**Elastic constant C13, elastic constant C44, mean nearest-neighbour distance and elastic constant C12 for a set of crystals that contain tin**

Using UPET 0.3.1 with PET-MAD-S 1.6, I obtained elastic constant C13, elastic constant C44, mean nearest-neighbour distance and elastic constant C12 for 9 crystals that contain tin. These are listed in the table.

\begin{tabular}{lrrrrr}
\hline
crystal & structure & C13 (GPa) & C44 (GPa) & mean nearest-neighbour distance (Å) & C12 (GPa) \\
\hline
BeSnAs2 & R3m & 29 & 34 & 2.397 & 32.9 \\
Si3Ge2Sn5 & R3m & 31 & 24 & 2.534 & 34.7 \\
NaSiSn & P4/nmm & 23 & 16 & 2.868 & 43.6 \\
In6Au2Sn & P-3m1 & 47 & 2 & 2.874 & 44.5 \\
GeSnP2 & I-42d & 24 & 18 & 2.455 & 51.3 \\
Si4Ge2SnC3 & P3m1 & 72 & 50 & 2.008 & 61.6 \\
HfSnC2 & P-4m2 & 117 & 63 & 2.180 & 65.9 \\
CuAu2Sn3 & P-3m1 & 56 & 24 & 2.717 & 73.1 \\
SiSnC2 & I-42d & 122 & 181 & 1.976 & 114.0 \\
\hline
\end{tabular}

The largest mean nearest-neighbour distance in the table belongs to In6Au2Sn (2.874 Å), the smallest to SiSnC2 (1.976 Å). On the whole, a larger mean nearest-neighbour distance goes with a lower elastic constant C44 in this table. This does not hold for CuAu2Sn3 and GeSnP2. Although CuAu2Sn3 has the larger mean nearest-neighbour distance (2.717 Å against 2.455 Å), its elastic constant C44 of 24 GPa is higher than that of GeSnP2, 18 GPa. A pair with similar mean nearest-neighbour distance but distinct elastic constant C44 is Si4Ge2SnC3 (2.008 Å, 50 GPa) and SiSnC2 (1.976 Å, 181 GPa).